### Computed density and mean nearest-neighbour distance for a set of crystals of two elements

This table gives calculated density and mean nearest-neighbour distance for 11 crystals of two elements. The method is PET-OMat-S, and the program is UPET.

| crystal | density (g/cm³) | mean nearest-neighbour distance (Å) |
|---|---|---|
| KC (I4_1/acd) | 1.6 | 2.15 |
| Al7In (P4/mmm) | 3.5 | 2.87 |
| NaI (rock salt) | 3.6 | 3.27 |
| Ge5Sn (P3m1) | 5.1 | 2.53 |
| BaSn (Cmcm) | 5.2 | 3.34 |
| VB (rock salt) | 5.2 | 2.14 |
| GaN (rock salt) | 7.1 | 2.14 |
| ThGa2 (P6/mmm) | 9.2 | 2.73 |
| Zr3Pd5 (P4/mmm) | 9.4 | 2.81 |
| FeMo3 (R-3m) | 9.7 | 2.67 |
| AuPt (P4/mmm) | 19.5 | 2.82 |

Knowing the mean nearest-neighbour distance of a crystal here says little about its density. With almost equal mean nearest-neighbour distances (2.81 Å and 2.82 Å), Zr3Pd5 and AuPt still differ clearly in density, at 9.4 g/cm³ and 19.5 g/cm³.